### Crystals of space group Amm2: band gap, mean nearest-neighbour distance, formation energy and density

The band gap, mean nearest-neighbour distance, formation energy and density shown below were computed for 10 crystals of space group Amm2 using LAK in VASP.

| crystal | band gap (eV) | mean nearest-neighbour distance (Å) | formation energy (eV/atom) | density (g/cm³) |
|---|---|---|---|---|
| SrZrO3 | 4.08 | 2.184 | -3.615 | 5.1 |
| Li8SiGeO8 | 5.38 | 1.815 | -2.394 | 2.8 |
| SnPbBiSbCl2O4 | 2.66 | 2.399 | -1.558 | 6.6 |
| Y3Sc3FeP2 | 0.00 | 2.796 | -0.581 | 4.4 |
| Y3Sc3FeSb2 | 0.00 | 2.917 | -0.444 | 5.1 |
| TiNbSi4 | 0.00 | 2.511 | -0.378 | 4.8 |
| TiTaSi4 | 0.00 | 2.510 | -0.295 | 6.4 |
| AlGa3Bi2P2 | 0.00 | 2.532 | -0.172 | 5.5 |
| W2Si3Ge | 0.00 | 2.609 | -0.083 | 10.4 |
| Ge5C3 | 0.00 | 2.021 | 0.940 | 5.3 |

On the whole, the band gap is smaller where the formation energy is higher, although the trend is not strict. An example of an exception is provided by Li8SiGeO8 and SrZrO3. The formation energy is higher for Li8SiGeO8 (-2.394 eV/atom) than for SrZrO3 (-3.615 eV/atom), but the band gap is larger for Li8SiGeO8, at 5.38 eV against 4.08 eV. For the 3 entries that contain oxygen, the mean formation energy comes to -2.522 eV/atom. The other entries average -0.145 eV/atom. The formation energy ranges from -3.615 eV/atom for SrZrO3 to 0.940 eV/atom for Ge5C3.